Point defects in crystals that contain copper: calculated distance to the site's neighbours and change in volume per atom

We collect here the distance to the site's neighbours and change in volume per atom of 18 point defects in crystals that contain copper. Each value was computed with PET-OMat-S using UPET.

| crystal | crystal structure | defect | mean distance to neighbours (Å) | change in volume (%) |
|---|---|---|---|---|
| Cu4SiGeO8 | I-4 | 12.5% N | 1.7912 | −1.9 |
| CuO | zinc blende | 25% N | 1.8451 | −2.1 |
| MgCu2O3 | Pmmn | 16.7% N | 2.0752 | −0.1 |
| Cu3Se2 | P-42_1m | 25% P | 2.3431 | −3.3 |
| ZnCu2SiS4 | Pmn2_1 | Ga-doped, cell of 32 atoms | 2.3720 | 0.2 |
| CuAgS | Cmcm | Mn-doped, +1.5% biaxial strain in the (001) plane, cell of 24 atoms | 2.3726 | 1.0 |
| InCuSe2 | I-42d | 12.5% Si | 2.3824 | −1.6 |
| BaGa4Cu3 | P4/mmm | 8.33% Co | 2.4850 | −1.1 |
| InTlCu2Se4 | I-4 | Zn-doped, cell of 32 atoms | 2.5050 | 1.3 |
| AlCoCu | half-Heusler | Ag-doped, cell of 24 atoms | 2.5509 | 2.6 |
| NiCu | R-3m | 25% Au | 2.5729 | 7.9 |
| Al5CuMo2 | P4/mmm | 12.5% V | 2.6838 | −0.4 |
| Cu3Pd | Cu3Au type | 8.33% Au | 2.6937 | 3.0 |
| Cu2Sb | P4/nmm | Zn-doped, cell of 24 atoms | 2.7569 | 1.3 |
| Cu2ZnSnSe4 | I-42m | Pb-doped, cell of 40 atoms | 2.7569 | 0.6 |
| MgCuP | Pnma | Pb-doped, cell of 24 atoms | 2.7861 | 9.4 |
| InCuAgPt | Pmmm | 12.5% Au | 2.8985 | 0.7 |
| Al4CuPt | I422 | Cd-doped, cell of 24 atoms | 3.0781 | 1.4 |

Where the change in volume per atom is larger, the distance to the site's neighbours is usually larger as well. One exception concerns NiCu with 25% Au and InCuAgPt with 12.5% Au. Of the two, NiCu with 25% Au has the larger change in volume per atom, at 7.9 % compared with 0.7 %. Its distance to the site's neighbours of 2.5729 Å is nevertheless smaller than the 2.8985 Å found for InCuAgPt with 12.5% Au. Pb-doped MgCuP shows the largest change in volume per atom in the table, with 9.4 %. Cu3Se2 with 25% P lies at the other end, with −3.3 %. A mean change in volume per atom of −1.4 % is found for the 3 crystals that contain oxygen. The other crystals give a mean of 1.5 %.